**Calculated distance to the site's neighbours and density of states near the Fermi level of point defects in crystals that contain tungsten**

For 10 point defects in crystals that contain tungsten, the distance to the site's neighbours and density of states near the Fermi level were calculated with r2SCAN, using the unnamed code, and the results are collected in the following table.

| crystal | crystal structure | defect | mean distance to neighbours (Å) | DOS within 0.4 eV of the Fermi level (states/eV per atom) |
|---|---|---|---|---|
| WN | WC type | 12.5% La | 2.44 | 0.42 |
| W2B | I4/mcm | Hf-doped, cell of 24 atoms | 2.80 | 0.47 |
| W2MoSi4Ge2 | Fmm2 | V-doped, cell of 27 atoms | 2.61 | 0.21 |
| W2MoN3 | R32 | P-doped, cell of 24 atoms | 2.35 | 0.48 |
| WSi2 | I4/mmm | Mn-doped, cell of 27 atoms | 2.63 | 0.22 |
| W4Si7Ge | Amm2 | In-doped, cell of 36 atoms | 2.71 | 0.17 |
| Ta2W2CN3 | P3m1 | Se-doped, cell of 32 atoms | 2.39 | 0.26 |
| HfWN2 | P-6m2 | Cl-doped, cell of 36 atoms | 2.37 | 0.24 |
| NbAl6W | P4/mmm | 2.08% Zn | 2.79 | 0.35 |
| TaWN2 | Pmm2 | 4.17% C | 2.19 | 0.35 |

- The table offers no clear connection between the distance to the site's neighbours of a crystal and its density of states near the Fermi level.
- The density of states near the Fermi level is highest for P-doped W2MoN3, at 0.48 states/eV per atom, and lowest for In-doped W4Si7Ge, at 0.17 states/eV per atom.
- With a distance to the site's neighbours of 2.35 Å, P-doped W2MoN3 closely matches Cl-doped HfWN2 (2.37 Å), but the density of states near the Fermi level of P-doped W2MoN3, 0.48 states/eV per atom, is clearly distinct from the 0.24 states/eV per atom of Cl-doped HfWN2.